I calculated the change in volume per atom and substitution energy of 10 point defects in crystals that contain germanium with PET-MAD-S 1.6, using UPET 0.3.1, and collected the results in the table below.

```
crystal,crystal structure,defect,change in volume (%),substitution energy (eV)
ZnGeSb2,I-42d,"Te-doped, cell of 32 atoms",0.666,0.1
SiGe,wurtzite,"P-doped, cell of 36 atoms",-0.779,0.1
Si5Ge2Sn5,Pmm2,"As-doped, cell of 24 atoms",0.944,0.0
SiGe11,Cm,"Al-doped, cell of 24 atoms",0.216,0.0
Si3Ge,P3,"As-doped, cell of 36 atoms",-0.034,0.1
V3Ge,Pm-3n,"Ga-doped, cell of 32 atoms",0.141,0.6
Pd6SiGe2,P-6,"Al-doped, cell of 27 atoms",-0.264,-0.8
SrPd2Ge2,I4/mmm,"Ga-doped, cell of 25 atoms",0.058,-0.1
Ge3Sn,R3m,"As-doped, cell of 28 atoms",0.468,0.0
Si7Ge,P-4m2,"B-doped, −3% biaxial strain in the (001) plane, cell of 32 atoms",-1.619,0.3
```

The substitution energy is highest for Ga-doped V3Ge, at 0.6 eV, and lowest for Al-doped Pd6SiGe2, at -0.8 eV. The substitution energy and the change in volume per atom appear unrelated in this set of crystals. All defects I list are neutral. Their energies assume that atoms are exchanged with the pure elements.